Calculated minimum direct gaps for crystals that contain arsenic

The table below lists the minimum direct gaps of 20 crystals that contain arsenic, as calculated with PBE in Quantum ESPRESSO. The calculations use structures that had previously been relaxed with PBEsol. Of the quantities listed, only the mean atomic mass is obtained from the formula rather than from the calculations.

| crystal | structure | mean atomic mass (u) | minimum direct gap (eV) |
|---|---|---|---|
| NaLiAsPN4 | I-4 | 23.98 | 4.4 |
| CdAs2O6 | P-31m | 39.81 | 2.6 |
| AlAs | zinc blende | 50.95 | 1.9 |
| Al5As2P3 | I-4m2 | 37.77 | 1.6 |
| Al5GaAs6 | Pmm2 | 54.51 | 1.4 |
| B2SbAs | R3m | 54.58 | 1.4 |
| Ga3AsP2 | P3m1 | 57.67 | 1.3 |
| AlInAsP | Pmm2 | 61.92 | 1.1 |
| B3AsN2 | I-4m2 | 22.56 | 0.9 |
| Al2InAs3 | P3m1 | 65.59 | 0.8 |
| AlInAsP | R3m | 61.92 | 0.8 |
| Al5Sb3As2 | I-4m2 | 65.00 | 0.8 |
| Al4SbAs2P | R3m | 51.31 | 0.8 |
| Ga3AlAs4 | R3m | 66.98 | 0.7 |
| AlBAsN | R3m | 31.68 | 0.6 |
| Al8BiAs7 | Pmm2 | 59.33 | 0.6 |
| GaAsP2Se6 | P2_1 | 68.04 | 0.5 |
| ScGa2In3As6 | Cm | 81.53 | 0.2 |
| In5As2P3 | I-4m2 | 81.69 | 0.2 |
| AlInSbAs | Pmm2 | 84.62 | 0.2 |

The mean atomic mass and the minimum direct gap tend to move in opposite directions: where the mean atomic mass is higher, the minimum direct gap is usually smaller. Compare AlInAsP (Pmm2) with AlBAsN. The mean atomic mass is higher for AlInAsP (Pmm2) (61.92 u, against 31.68 u), while the minimum direct gap of AlInAsP (Pmm2) is larger (1.1 eV, against 0.6 eV). A further exception is found when AlAs is compared with B3AsN2: AlAs has the higher mean atomic mass (50.95 u against 22.56 u), yet its minimum direct gap is larger than that of B3AsN2 (1.9 eV against 0.9 eV). For the 3 crystals that contain nitrogen, the minimum direct gap averages 2.0 eV, against 1.0 eV for the other crystals.